### Crystals that contain indium: density of states near the Fermi level, mean nearest-neighbour distance and density

The table below lists density of states near the Fermi level, mean nearest-neighbour distance and density for 16 crystals that contain indium, calculated with PBE in VASP. The column for mean atomic mass is obtained from the formula of each crystal and not from the calculations.

| crystal | structure | mean atomic mass (u) | DOS within 0.2 eV of the Fermi level (states/eV per atom) | mean nearest-neighbour distance (Å) | density (g/cm³) |
|---|---|---|---|---|---|
| InPd5Sn | R3m | 109.38 | 0.51 | 2.68 | 10.1 |
| ZnInAg6 | P4/mmm | 103.43 | 0.30 | 2.90 | 9.5 |
| In2Au | antifluorite | 142.20 | 0.35 | 2.90 | 9.4 |
| In2NiSn | P4/mmm | 101.76 | 0.50 | 2.86 | 7.9 |
| In5PdSn2 | Pmm2 | 114.74 | 0.43 | 3.01 | 7.5 |
| InCuSn | I4/mmm | 99.03 | 0.36 | 2.85 | 7.4 |
| Zr3InN4 | Pm-3m | 55.57 | 0.31 | 2.32 | 7.4 |
| TaInS2 | P6_3/mmc | 89.97 | 0.38 | 2.59 | 6.9 |
| GaIn3Bi4 | P-43m | 156.26 | 0.12 | 2.88 | 6.7 |
| ZnIn | WC type | 90.10 | 0.40 | 2.94 | 6.7 |
| AgInTe2 | P-42_1m | 119.47 | 0.27 | 2.89 | 6.6 |
| Ga2In2SbN3 | Pm | 66.61 | 0.15 | 2.06 | 6.4 |
| InFeAsS | P4/nmm | 69.41 | 0.68 | 2.60 | 5.8 |
| InCuH2O2 | P-4m2 | 35.40 | 0.11 | 1.47 | 5.2 |
| Sc3InB | Pm-3m | 52.10 | 0.96 | 2.54 | 4.2 |
| MnInF4 | P-43m | 40.96 | 0.19 | 2.00 | 3.6 |

The largest mean nearest-neighbour distance in the table is that of In5PdSn2, at 3.01 Å, and the smallest is that of InCuH2O2, at 1.47 Å. In general, the mean atomic mass is higher where the mean nearest-neighbour distance is larger. Against the tendency, ZnIn shows a larger mean nearest-neighbour distance than InPd5Sn (2.94 Å against 2.68 Å) together with a lower mean atomic mass (90.10 u against 109.38 u). Although In2NiSn and GaIn3Bi4 are close in mean nearest-neighbour distance, at 2.86 Å and 2.88 Å, their mean atomic mass is 101.76 u and 156.26 u respectively.